Crystals that contain ruthenium and their densities of states near the Fermi level

For 9 crystals that contain ruthenium, densities of states near the Fermi level were calculated with VASP 6.6.1 at the rev-vdW-DF2 level, and the results are collected below. Before these calculations, all structures were relaxed with PBEsol. As for the mean atomic mass, it is given by the formula rather than computed.

```
crystal      structure  mean atomic mass (u)  DOS within 0.2 eV of the Fermi level (states/eV per atom)
Sr2ZrRuO6         I4/m                 46.35                                                      0.269
CuRuBC            Amm2                 46.86                                                      0.450
Al5Ni2CuRu2       P2/m                 51.80                                                      0.352
Al3CoRu2          Cmmm                 57.00                                                      0.732
RuWO4             Cmmm                 58.15                                                      0.460
AlNiCuRu          P4mm                 62.57                                                      0.969
Co8PdRu           P2/m                 67.90                                                      1.312
Cr3RuAs4          P2/m                 69.59                                                      0.643
NiRuGe        P6_3/mmc                 77.46                                                      0.821
```

- Where the density of states near the Fermi level is higher, the mean atomic mass is usually higher too.
- The trend does not hold for AlNiCuRu and Cr3RuAs4. Although AlNiCuRu has the higher density of states near the Fermi level (0.969 states/eV per atom against 0.643 states/eV per atom), its mean atomic mass is lower: 62.57 u against 69.59 u.
- Another exception concerns Co8PdRu and NiRuGe. With 1.312 states/eV per atom against 0.821 states/eV per atom, Co8PdRu has the higher density of states near the Fermi level of the two, but its mean atomic mass (67.90 u) is lower than that of NiRuGe (77.46 u).
- Ranked by density of states near the Fermi level, Co8PdRu stands at the top with 1.312 states/eV per atom and Sr2ZrRuO6 at the bottom with 0.269 states/eV per atom.